This table holds calculated densities of states near the Fermi level for 19 crystals that contain strontium. The method is r2SCAN+rVV10, and the program is VASP 6.6.1. The geometries come from an earlier relaxation with PBE, not from the method used for the values. Mean atomic mass comes straight from the formula, not from the calculations.

```
crystal,mean atomic mass (u),DOS within 0.2 eV of the Fermi level (states/eV per atom)
SrCu2Sb2 (P-4m2),91.6,0.366
Sr2TiRuO6 (P4/mmm),42.0,0.130
Sr2NbSnO6 (C2/m),48.3,0.170
Sr3Mg2Zr3 (P-4m2),73.1,1.177
Sr2TaBiO6 (P4/mmm),66.1,0.088
SrZrAl4Pd4 (P4mm),71.2,0.580
SrTiNbSnO6 (F-43m),44.3,0.263
Sr2NbBiO6 (P4/mmm),57.3,0.122
SrNbO3 (cubic perovskite),45.7,0.244
Sr2NbSbO6 (P4/mmm),48.6,0.156
SrTiBePb2 (P4/nmm),111.8,0.311
SrNb2PbO6 (P4/mmm),57.7,0.317
SrZrGa4Pd4 (P4mm),88.3,0.510
Sr2MnRePb4 (I-4m2),155.6,0.671
Sr2TaSnO6 (C2/m),57.1,0.210
SrZrGaSb (Amm2),92.6,0.593
Sr2HfNbO6 (P4/mmm),54.3,0.249
Ba3SrBi2 (Immm),152.9,0.394
BaSrRu2O6 (P4/mmm),52.3,0.254
```

The density of states near the Fermi level ranges from 0.088 states/eV per atom for Sr2TaBiO6 up to 1.177 states/eV per atom for Sr3Mg2Zr3. Crystals with a higher mean atomic mass mostly have a higher density of states near the Fermi level too. SrTiNbSnO6 and Sr2TaBiO6 are one counterexample. The mean atomic mass of Sr2TaBiO6 (66.1 u) is higher than that of SrTiNbSnO6 (44.3 u), but the density of states near the Fermi level of Sr2TaBiO6 (0.088 states/eV per atom) is lower than that of SrTiNbSnO6 (0.263 states/eV per atom). Sr2NbBiO6 against SrNbO3 is another exception. Sr2NbBiO6 has the higher mean atomic mass, 57.3 u against 45.7 u, yet its density of states near the Fermi level is lower: 0.122 states/eV per atom against 0.244 states/eV per atom. Averaged over the 4 crystals that contain zirconium, the density of states near the Fermi level is 0.715 states/eV per atom. Over the remaining ones it is 0.263 states/eV per atom.

Not all of these crystals are necessarily makeable, and the calculations do not show which are. Some exist only on paper.